Table of defect formation energy and maximum shift of a host atom for point defects in crystals that contain oxygen

For 11 point defects in crystals that contain oxygen, the table gives defect formation energy and maximum shift of a host atom as calculated with PET-OMAD-S+D3(BJ) in UPET.

```
crystal	crystal structure	defect	defect formation energy (eV)	max. shift of a host atom (Å)
ZrHf2TiO8	Pmm2	Zr-on-Hf antisite (site 1 of 2), cell of 24 atoms	0.30	0.0
HfTiO4	P-42_1m	Ti-on-Hf antisite, cell of 24 atoms	1.49	0.1
Ba3In2SeO5	P4/mmm	Cu interstitial, cell of 34 atoms	1.59	0.6
GeSnO4	Cmmm	Ge-on-Sn antisite, cell of 24 atoms	0.13	0.1
ZrTi2Pb3O9	Pm	Pb vacancy (6-fold site), cell of 29 atoms	4.32	0.7
PbTiO3	P4mm	Ti vacancy, cell of 29 atoms	12.03	1.2
CaH2CClO3	C2/m	Ca vacancy, cell of 31 atoms	8.34	1.0
Au2O3	Fdd2	H interstitial, cell of 31 atoms	-0.96	0.1
SiO2	P1	O vacancy (site 6 of 8), cell of 23 atoms	1.07	0.3
AlGa2InO6	R3	In-on-Al antisite, cell of 40 atoms	4.15	0.2
Cu7AgO4	P2/m	Cu vacancy (site 3 of 4), cell of 23 atoms	0.23	0.2
```

The maximum shift of a host atom ranges from 0.0 Å for the Zr-on-Hf antisite in ZrHf2TiO8 to 1.2 Å for the Ti vacancy in PbTiO3. The defect formation energy mostly rises with the maximum shift of a host atom: a larger maximum shift of a host atom tends to mean a higher defect formation energy. Compare the Cu vacancy in Cu7AgO4 with the Ti-on-Hf antisite in HfTiO4: maximum shift of a host atom 0.2 Å against 0.1 Å, defect formation energy 0.23 eV against 1.49 eV. The maximum shift of a host atom of the Cu vacancy in Cu7AgO4 is larger, and still its defect formation energy is lower. Only neutral defects are considered, and atoms added or removed are exchanged with the pure elements.